## Computed effective electron mass, effective hole mass and minimum direct gap across crystals that contain gallium

For this table we calculated the effective electron mass, effective hole mass and minimum direct gap of 12 crystals that contain gallium, using rev-vdW-DF2 as implemented in Quantum ESPRESSO. The mean atomic mass column needs no calculation of its own, since the formula fixes it.

| crystal | electron mass (mₑ) | hole mass (mₑ) | mean atomic mass (u) | minimum direct gap (eV) |
|---|---|---|---|---|
| Ga4TeSe3 (P6_3mc) | 0.07 | 0.128 | 80.4 | 0.3 |
| Ga2PI (R3m) | 0.31 | 0.388 | 74.3 | 0.9 |
| GaInS2 (Cm) | 0.28 | 0.393 | 62.2 | 1.6 |
| AlGa2BN4 (P-6m2) | 0.32 | 0.496 | 29.2 | 1.5 |
| Al2GaBN4 (P3m1) | 0.33 | 0.501 | 23.8 | 1.6 |
| AlGaB2N4 (P-6m2) | 0.77 | 0.529 | 21.8 | 1.8 |
| GaBP2 (P-6m2) | 0.25 | 0.645 | 35.6 | 1.0 |
| GaAsP2S6 (P2_1) | 0.90 | 0.688 | 39.9 | 0.9 |
| AlGa2BN4 (P3m1) | 0.29 | 0.834 | 29.2 | 2.5 |
| GaBN2 (P-62m) | 0.40 | 1.177 | 27.1 | 2.4 |
| MgGa2H8 (P-3m1) | 0.48 | 1.248 | 15.6 | 4.1 |
| YGa2BN4 (P3m1) | 0.53 | 1.561 | 36.9 | 1.6 |

The minimum direct gap spans from 0.3 eV for Ga4TeSe3 up to 4.1 eV for MgGa2H8. On the whole, minimum direct gap and mean atomic mass move in opposite directions here: a larger minimum direct gap usually comes with a lower mean atomic mass.

The trend does not hold for GaInS2 and GaBP2. GaInS2 has a larger minimum direct gap than GaBP2 (1.6 eV and 1.0 eV). Its mean atomic mass of 62.2 u is still higher than the 35.6 u of GaBP2. AlGa2BN4 (P3m1) likewise does not follow the tendency when set against Al2GaBN4. With 2.5 eV, its minimum direct gap is larger than the 1.6 eV of Al2GaBN4, while its mean atomic mass is higher, at 29.2 u compared with 23.8 u.